### Calculated electron affinity, ionisation energy and band gap of films with (110) faces

For 11 films with (110) faces, the electron affinity, ionisation energy and band gap were calculated with SCAN using VASP 6.6.1. The results are collected in the following table. The atomic positions and cell parameters were fixed at the result of a preceding relaxation with PBE.

```
crystal      crystal structure                     film  electron affinity (eV)  ionisation energy (eV)  band gap (eV)
CsCl(110)            rock salt                   22.5 Å                     0.9                    5.76           4.85
KCl(110)             rock salt                   13.5 Å                     1.1                    6.12           5.06
NaBr(110)            rock salt                   10.6 Å                     2.0                    6.25           4.29
Si2N2O(110)             Cmc2_1                   18.9 Å                     2.8                    6.99           4.19
Mg2Si(110)                   –  11 Å, Mg at the surface                     3.6                    4.09           0.52
InAs(110)          zinc blende                    4.4 Å                     3.6                    5.29           1.68
AlCuS2(110)              I-42d                    9.4 Å                     4.0                    5.70           1.72
GaAs(110)          zinc blende                   12.2 Å                     4.1                    5.10           1.01
PbSe(110)            rock salt                   15.4 Å                     4.3                    4.70           0.43
BP(110)            zinc blende                   11.3 Å                     5.3                    5.82           0.54
TiSnO4(110)             I4_1md                    9.5 Å                     5.4                    8.19           2.75
```

The highest ionisation energy in the table belongs to TiSnO4(110) (8.19 eV), the lowest to Mg2Si(110) (4.09 eV). There is a general tendency for the band gap to be larger in crystals with a higher ionisation energy. One departure from the trend concerns TiSnO4(110) and CsCl(110). With an ionisation energy of 8.19 eV, TiSnO4(110) lies above CsCl(110) at 5.76 eV, but its band gap, 2.75 eV, is smaller than that of CsCl(110), 4.85 eV. CsCl(110) and AlCuS2(110) have nearly the same ionisation energy (5.76 eV and 5.70 eV), yet their band gaps differ clearly, at 4.85 eV and 1.72 eV.